Calculated density of states near the Fermi level, net spin moment per atom and degree of spin polarisation near the Fermi level of crystals that contain oxygen

For 9 crystals that contain oxygen, density of states near the Fermi level, net spin moment per atom and degree of spin polarisation near the Fermi level were calculated with GPAW 26.7.0 at the RPBE level, and the results are collected below. These results rest on structures relaxed earlier with PBEsol. As for the mean atomic mass, it is given by the formula rather than computed.

| crystal | mean atomic mass (u) | DOS within 0.2 eV of the Fermi level (states/eV per atom) | net moment per atom (μB) | degree of spin polarisation (%) |
|---|---|---|---|---|
| CrAs2O6 (P-31m) | 33.09 | 0.359 | 0.33 | 10.0 |
| LaFeO3 (cubic perovskite) | 48.55 | 0.482 | 0.54 | 63.8 |
| HfFe2PbO6 (R32) | 59.34 | 0.469 | 0.61 | 73.2 |
| La2VAlO6 (P4/mmm) | 45.17 | 0.216 | 0.19 | 82.5 |
| TiFeSb2O6 (Pmm2) | 44.32 | 0.168 | 0.40 | 84.2 |
| HfRuPb2O6 (I4/m) | 79.00 | 0.292 | 0.20 | 91.2 |
| HfRuPb2O6 (C2/m) | 79.00 | 0.295 | 0.20 | 97.4 |
| Sr2HfRuO6 (C2/m) | 55.08 | 0.268 | 0.20 | 99.1 |
| ScFe2BiO6 (R3) | 46.16 | 0.504 | 0.60 | 100.0 |

For net spin moment per atom, the range runs from 0.19 μB for La2VAlO6 up to 0.61 μB for HfFe2PbO6. Crystals with a higher density of states near the Fermi level mostly have a larger net spin moment per atom as well, though not in every case.

The trend does not hold for HfRuPb2O6 (I4/m) and TiFeSb2O6. Although HfRuPb2O6 (I4/m) has the higher density of states near the Fermi level (0.292 states/eV per atom against 0.168 states/eV per atom), its net spin moment per atom is smaller: 0.20 μB against 0.40 μB. Of the crystals listed, 4 contain iron. Their mean net spin moment per atom is 0.54 μB, while the remaining ones average 0.22 μB.

Whether each of these crystals can actually be made is not shown by such calculations. Some of them exist only on paper.